We ran PET-OMAD-S calculations in UPET for 9 films that contain nitrogen and report their mean nearest-neighbour distance and surface energy in the following table.

| crystal | crystal structure | film | mean nearest-neighbour distance (Å) | surface energy (J/m²) |
|---|---|---|---|---|
| Ba2N(10-11) | R-3m | 10.1 Å | 2.6123 | 0.2 |
| ScBN2(001) | C2/m | 14.6 Å | 1.6575 | 0.6 |
| YScInN3(110) | I4mm | 7.0 Å | 2.2345 | 1.0 |
| BaLi4N2(110) | I4_1/amd | 4.1 Å | 1.9744 | 1.2 |
| ZnGeN2(11-20) | R3m | 6.4 Å | 1.8360 | 1.3 |
| CaScTlN2(11-20) | R3m | 6.8 Å | 2.1421 | 1.3 |
| Si2N2O(110) | Cmc2_1 | 14.1 Å | 1.6605 | 1.9 |
| Zr2HfTiN2(010) | Amm2 | 3.8 Å | 2.1277 | 2.2 |
| Ti4CN3(11-20) | R-3m | 7.5 Å | 2.0152 | 3.3 |

The surface energy does not follow the mean nearest-neighbour distance in any clear way in this set. The largest mean nearest-neighbour distance belongs to Ba2N(10-11), at 2.6123 Å. The smallest belongs to ScBN2(001), at 1.6575 Å.